# Point defects in crystals that contain platinum: change in volume per atom, distance to the site's neighbours and density of states near the Fermi level

Below are 16 point defects in crystals that contain platinum with their change in volume per atom, distance to the site's neighbours and density of states near the Fermi level, calculated with PBE+D3(BJ) using VASP 6.6.1.

```
crystal	crystal structure	defect	change in volume (%)	mean distance to neighbours (Å)	DOS within 0.4 eV of the Fermi level (states/eV per atom)
PtSe2	CdI2 type	Cl-doped, −1.5% biaxial strain in the (0001) plane, cell of 27 atoms	0.660	2.583	0.30
TiPtTe2Se2	Pm	Br-doped, cell of 24 atoms	0.412	2.798	0.28
Zr2Pt3Se8S2	P-3m1	Br-doped, cell of 45 atoms	1.021	2.836	0.21
PdPtTe2	R3m	Bi-doped, cell of 28 atoms	0.374	2.699	0.47
TaPtSeS3	P3m1	N-doped, cell of 24 atoms	-2.478	2.111	0.36
PtTe2	CdI2 type	16.7% Sb	-0.906	2.692	0.31
Pt5Te2Se7S	Cm	14.3% Cl	1.251	2.601	0.35
Pt2TeSe2S	Pm	Bi-doped, cell of 24 atoms	1.128	2.743	0.29
HfPtTeSe3	P3m1	16.7% P, −1% biaxial strain in the (0001) plane	-1.350	2.399	0.31
Pt5Te4Se5S	Cm	20% Sb	5.963	2.950	0.35
Pt4Te4Se3S	P3m1	25% As	-2.992	2.539	0.35
Pt2TeS3	P3m1	N-doped, cell of 24 atoms	-1.345	2.205	0.28
PtPBr	P3m1	S-doped, cell of 27 atoms	-4.411	2.424	0.24
PtTe	R-3m	Li-doped, cell of 28 atoms	-0.268	2.670	0.49
Pt2TeSeS2	Pm	Br-doped, cell of 24 atoms	0.157	2.673	0.31
PtSnTe4	P2/m	Ta-doped, cell of 24 atoms	-0.223	2.783	0.49
```

The change in volume per atom does not follow the density of states near the Fermi level in any clear way. The 12 crystals that contain tellurium have a mean density of states near the Fermi level of 0.36 states/eV per atom, the rest one of 0.28 states/eV per atom.